## Overview of the calculated surface energy and mean nearest-neighbour distance of films with (001) faces that contain titanium

The table collects the calculated surface energy and mean nearest-neighbour distance of 13 films with (001) faces that contain titanium, obtained with PET-OMat-S as implemented in UPET.

```
crystal,crystal structure,film,surface energy (J/m²),mean nearest-neighbour distance (Å)
TiW4(001),C2/m,8.2 Å,3.60,2.613
TiB(001),Pnma,9.0 Å,2.95,2.018
Ti3CN2(001),Immm,13.6 Å,2.47,2.089
Ti2NbN3(001),Immm,4.5 Å,2.46,2.108
TiSi(001),Pnma,5.0 Å,2.27,2.467
ZrTiO4(001),P2_1,10.2 Å,2.18,1.930
TiIrSi2(001),P2_1/m,18.1 Å,1.83,2.432
Ti2C(001),Fd-3m,6.4 Å,1.80,2.082
Ti(001),fcc,8.2 Å,1.36,2.754
HfTi4N5(001),I4/m,8.7 Å,1.10,2.070
HfTiO4(001),C2/m,6.5 Å,1.09,1.890
TiO2(001),I4_1/amd,9.6 Å,1.03,1.947
Ti3Te4(001),C2/m,18.6 Å,0.88,2.709
```

When the crystals are compared by mean nearest-neighbour distance, no consistent pattern in the surface energy emerges. Values of the mean nearest-neighbour distance range from 1.890 Å for HfTiO4(001) to 2.754 Å for Ti(001). A similar mean nearest-neighbour distance does not imply a similar surface energy, as shown by ZrTiO4(001) (1.930 Å, 2.18 J/m²) and TiO2(001) (1.947 Å, 1.03 J/m²).